# Crystals that contain gold: formation energy and Young's modulus

Below are 8 crystals that contain gold with their formation energy and Young's modulus. We computed them with PET-OMat-S, using UPET.

```
crystal            structure  formation energy (eV/atom)  Young's modulus (GPa)
La4Al12CuAgAu2          I4mm                       -0.57                 115.91
LaYCo4Au4As4              Pm                       -0.33                  66.86
CoNi2AuSn4              P2/m                       -0.18                  97.94
La2AuPt3Si4             Amm2                       -0.96                 107.30
CuAuSb                  Pmm2                        0.02                  42.94
TiGaAu          half-Heusler                       -0.41                 131.75
InAg2Au               P4/mmm                       -0.11                  45.41
Mg6AuSb                 Amm2                       -0.20                  39.66
```

Crystals with a higher formation energy mostly have a lower Young's modulus. TiGaAu is an exception. Its formation energy is higher than that of La2AuPt3Si4 (-0.41 eV/atom against -0.96 eV/atom), but its Young's modulus is higher (131.75 GPa against 107.30 GPa). The formation energy is highest for CuAuSb, with 0.02 eV/atom, and lowest for La2AuPt3Si4, with -0.96 eV/atom.